Computed minimum direct gap, lattice parameter a, electronic permittivity and static permittivity for a set of crystals of space group P2 that contain oxygen

Using the unnamed code with r2SCAN, I calculated the minimum direct gap, lattice parameter a, electronic permittivity and static permittivity of 9 crystals of space group P2 that contain oxygen, and these are the values.

```
crystal    minimum direct gap (eV)  a (Å)  electronic relative permittivity  static relative permittivity
SiGeO4                         5.2  5.529                             2.637                           5.2
HfSiO4                         5.3  5.850                             2.793                           5.8
SnSiO4                         2.9  5.733                             2.979                           6.8
Hf3SnO8                        4.5  4.883                             4.316                          18.6
LuTa2InO8                      4.3  4.930                             4.413                          17.9
TaNbIn2O8                      4.1  4.850                             4.664                          18.3
Sc2TaNbO8                      4.2  4.814                             4.822                          23.7
TaNbGa2O8                      3.9  4.603                             4.822                          23.0
TaNbBi2O8                      2.7  5.268                             6.013                          55.1
```

Broadly, the lattice parameter a falls as the electronic permittivity rises across the table, though not in every case. This does not hold for TaNbBi2O8 and TaNbIn2O8. With 6.013 against 4.664, TaNbBi2O8 has the higher electronic permittivity, yet its lattice parameter a is larger: 5.268 Å against 4.850 Å. Taking the 3 crystals that contain silicon separately, I get a mean lattice parameter a of 5.704 Å. The other crystals average 4.891 Å.

I cannot tell from calculations of this kind whether all of these crystals can be made, and some exist only on paper.